### Crystals that contain carbon: Debye temperature, elastic constant C13 and Poisson's ratio

The table that follows gathers 7 crystals that contain carbon together with their Debye temperature, elastic constant C13 and Poisson's ratio. The values are not measured but calculated, with PBEsol as implemented in the unnamed code.

| crystal | elastic Debye temperature (K) | C13 (GPa) | Poisson's ratio |
|---|---|---|---|
| Si11C (P3m1) | 618 | 51.2 | 0.252 |
| Mn2FeC6N6 (P-31m) | 490 | 69.6 | 0.308 |
| Nb3CN2 (I4/mmm) | 688 | 118.9 | 0.272 |
| Ti3C2N (I4/mmm) | 976 | 128.0 | 0.203 |
| Ta3NbC2 (P3m1) | 441 | 144.5 | 0.281 |
| Fe6Ge2C (P-62m) | 466 | 170.1 | 0.338 |
| Mo2SiC (P-6m2) | 649 | 188.5 | 0.255 |

On the whole, crystals with a higher Debye temperature have a lower Poisson's ratio, although there are exceptions. Consider Nb3CN2 and Si11C. The Debye temperature is 688 K for Nb3CN2 and 618 K for Si11C, so Nb3CN2 has the higher Debye temperature. Its Poisson's ratio, however, is higher: 0.272, as against 0.252. The 3 crystals that contain nitrogen have a mean Debye temperature of 718 K, the others one of 544 K.